### Crystals with the cubic perovskite structure and their elastic constant C12, lattice parameter a, elastic constant C11 and band gap

The table lists the elastic constant C12, lattice parameter a, elastic constant C11 and band gap of 11 crystals with the cubic perovskite structure. We calculate all values with PBEsol in VASP 6.6.1.

```
crystal  C12 (GPa)  a (Å)  C11 (GPa)  band gap (eV)
BaLiF3       49.08   3.95      140.9            6.6
LiMgF3       33.15   3.86      167.9            5.9
KBaF3         4.29   4.63      123.0            4.4
KMgCl3       19.35   4.94       66.6            4.4
KZnF3        51.63   4.06      138.0            3.6
CsCaH3       10.78   4.54       54.5            2.9
GaBiO3      128.03   3.85      315.3            1.3
RbCuF3       62.63   4.06      125.1            0.0
AgWO3       128.26   3.90      467.7            0.0
TlBiO3       62.36   4.24      213.1            0.0
SrTaO3       91.50   4.02      416.2            0.0
```

Averaged over the 4 crystals that contain oxygen, the band gap is 0.3 eV. For the remaining crystals, the mean is 4.0 eV. The elastic constant C12 and the band gap mostly move in opposite directions: a higher elastic constant C12 usually comes with a smaller band gap. Compared with CsCaH3, BaLiF3 goes against the trend. It has a higher elastic constant C12, 49.08 GPa instead of 10.78 GPa, and still its band gap of 6.6 eV is larger than the 2.9 eV of CsCaH3.